### Calculated density and transverse speed of sound for crystals that contain zirconium

For 8 crystals that contain zirconium, the density and transverse speed of sound were calculated with MACE-MPA-0 using MACE, and the results are given below.

| crystal | structure | density (g/cm³) | transverse speed of sound (km/s) |
|---|---|---|---|
| Zr2HfMoN4 | Cm | 8.97 | 3.557 |
| ZrHfSi2 | Pm | 7.82 | 3.638 |
| ZrTiMoN3 | Pm | 7.10 | 3.780 |
| Zr4SeC2S | P-3m1 | 6.46 | 3.909 |
| Ba2ZrRuO6 | P4/mmm | 6.45 | 3.471 |
| ZrNb3O8 | Pmmm | 5.50 | 3.471 |
| Ca4ZrHf3S12 | Pm | 4.47 | 2.430 |
| ZrSnS4 | Imma | 3.86 | 2.428 |

At 3.909 km/s, Zr4SeC2S showed the highest transverse speed of sound of the table. ZrSnS4 showed the lowest transverse speed of sound, at 2.428 km/s. Crystals with a higher transverse speed of sound mostly had a higher density as well. Zr4SeC2S and Zr2HfMoN4 did not follow this tendency. Zr4SeC2S had the higher transverse speed of sound of the two (3.909 km/s against 3.557 km/s), but its density of 6.46 g/cm³ was lower than the 8.97 g/cm³ of Zr2HfMoN4. The mean transverse speed of sound was 2.922 km/s for the 3 crystals that contain sulfur, and 3.583 km/s for the rest.